On the band gaps of crystals of two elements

For 11 crystals of two elements, the band gaps were calculated with WC using Quantum ESPRESSO, and the results are given in the following table. The crystal structures had been relaxed with HSE06 before these calculations were made. Unlike the other columns, the mean atomic mass was taken from the formula rather than calculated.

| crystal | band gap (eV) | mean atomic mass (u) |
|---|---|---|
| Al2O3 (R-3c) | 6.131 | 20 |
| SiO2 (C222_1) | 5.742 | 20 |
| Li2O (Pnma) | 5.713 | 10 |
| SiO2 (P6_3/mmc) | 5.652 | 20 |
| ZrO2 (P2_1/c) | 3.656 | 41 |
| Ga2O3 (R-3c) | 2.695 | 37 |
| MgSe (zinc blende) | 2.459 | 52 |
| BaO2 (I4/mmm) | 2.071 | 56 |
| In2O3 (R-3c) | 1.106 | 56 |
| CdSe (zinc blende) | 0.363 | 96 |
| Fe2O3 (R-3c) | 0.000 | 32 |

No crystal in the table exceeded Al2O3 in band gap (6.131 eV), and none fell below Fe2O3 (0.000 eV). Crystals with a higher mean atomic mass tended to have a smaller band gap.

This tendency did not hold for MgSe and Fe2O3. Although MgSe had the higher mean atomic mass (52 u against 32 u), its band gap of 2.459 eV was larger than the 0.000 eV of Fe2O3. In the comparison of Al2O3 with Li2O, the tendency did not hold either. Al2O3 reached the higher mean atomic mass of the two (20 u versus 10 u), yet its band gap (6.131 eV) was larger than that of Li2O (5.713 eV). The band gap decreased steadily along the series Al2O3 6.131 eV, Ga2O3 2.695 eV, In2O3 1.106 eV, in which a single element was replaced by the one below it in the same group.